### Band gaps of crystals of space group I-42d

For 8 crystals of space group I-42d, band gaps were computed at the HSE06 level with the unnamed plane-wave code, as listed below. Before the calculations, each structure was relaxed using r2SCAN. Mean atomic mass comes from the formula, not from the calculations.

| crystal | band gap (eV) | mean atomic mass (u) |
|---|---|---|
| Mg2SeS | 3.96 | 39.9 |
| AlCuSe2 | 2.29 | 62.1 |
| Zn2TeSe | 2.22 | 84.3 |
| InCuSe2 | 0.76 | 84.1 |
| AlAuSe2 | 1.15 | 95.5 |
| LiAlSe2 | 3.97 | 48.0 |
| LiAlO2 | 6.96 | 16.5 |
| AlAgSe2 | 2.31 | 73.2 |

A higher mean atomic mass tends to go with a smaller band gap in this set. Zn2TeSe and InCuSe2 go against this: Zn2TeSe has the higher mean atomic mass (84.3 u against 84.1 u), yet its band gap is larger, 2.22 eV against 0.76 eV. The band gap is largest for LiAlO2 at 6.96 eV and smallest for InCuSe2 at 0.76 eV. Band gap down the group, one element varied: AlCuSe2 2.29 eV, AlAgSe2 2.31 eV, AlAuSe2 1.15 eV. The steps differ in sign.